### Calculated values of band gaps for crystals that contain tin

Using HSE06 in VASP, we calculated the band gaps of 21 crystals that contain tin, which the table below summarizes. The crystal structures had been relaxed with PBE before these calculations. No calculation enters the mean atomic mass, which is fixed by the chemical formula.

```
crystal                    mean atomic mass (u)  band gap (eV)
MgSnAs2 (P3m1)                               73           0.00
Li2SnPb (Heusler)                            85           0.00
Sr2RuSnO6 (P4/mmm)                           49           0.00
SnPbBi2O6 (P4/mmm)                           84           0.00
Si3Sn2Pb3 (Pm)                              118           0.00
Sr3SnO (Pm-3m)                               80           0.20
Si7Sn5 (P3m1)                                66           0.35
CaY2SnS6 (P-6m2)                             53           0.59
SnSO (P2_13)                                 56           0.62
MgZn2SnO4 (P3m1)                             42           0.78
Sn3N4 (P6_3/m)                               59           1.19
HfSnC2 (P-4m2)                               80           1.43
K2SnPbCl6 (P4/mmm)                           62           1.95
TiSnO3 (cubic perovskite)                    43           2.07
GeSnO4 (P2/c)                                43           2.95
SnO2 (P3_221)                                50           3.41
HfSi2SnO8 (Pmmm)                             40           3.48
SnSiO4 (Cmmm)                                35           3.63
HfSnO4 (Cmmm)                                60           3.84
SnSiO4 (F222)                                35           4.26
Zr2HfSnO8 (I-42m)                            51           5.27
```

Although their mean atomic mass is almost equal, at 59 u for Sn3N4 and 60 u for HfSnO4, the two differ clearly in band gap: 1.19 eV against 3.84 eV. A higher mean atomic mass is, in most cases, accompanied by a smaller band gap. HfSnC2 departs from this trend. Its mean atomic mass is higher than that of Sr2RuSnO6 (80 u against 49 u), yet its band gap is larger (1.43 eV against 0.00 eV). Separating the 4 crystals that contain hafnium from the rest gives a mean band gap of 3.50 eV for this group and 1.29 eV for the remainder.